We report the gap between filled and empty levels and defect formation energy of 11 selenium interstitials. Each value was calculated with PBEsol, as implemented in Quantum ESPRESSO.

```
crystal,crystal structure,defect,gap between filled and empty levels (eV),defect formation energy (eV)
AlAgSe2,I-42d,"Se interstitial, cell of 33 atoms",0.945,1.57
Hg6Te5Se,P3m1,"Se interstitial, cell of 37 atoms",0.000,0.75
Cd2TeSe,P-4m2,"Se interstitial, +2% biaxial strain in the (001) plane, cell of 33 atoms",0.561,0.83
Zn2TeSe,R3m,"Se interstitial, +0.5% biaxial strain in the (0001) plane, cell of 29 atoms",0.892,1.49
BaCu2Se2,I4/mmm,"Se interstitial, cell of 26 atoms",0.341,1.72
BaSe,rock salt,"Se interstitial, cell of 33 atoms",1.607,5.42
BeSe,zinc blende,"Se interstitial, cell of 55 atoms",1.728,5.76
Bi2SeO2,I4/mmm,"Se interstitial, cell of 26 atoms",0.690,2.29
Cs2Se,Pnma,"Se interstitial, cell of 25 atoms",1.963,3.12
GaCu2BSe4,I-4,"Se interstitial, cell of 33 atoms",0.699,2.45
Se,P3_221,"Se interstitial, cell of 28 atoms",0.000,2.22
```

The defect formation energy mostly increases together with the gap between filled and empty levels. Compared with the Se interstitial in Bi2SeO2, the Se interstitial in AlAgSe2 has a larger gap between filled and empty levels (0.945 eV against 0.690 eV) but a lower defect formation energy (1.57 eV against 2.29 eV), contrary to the trend.

Each defect is neutral, and its energy refers to exchange of atoms with the pure elements.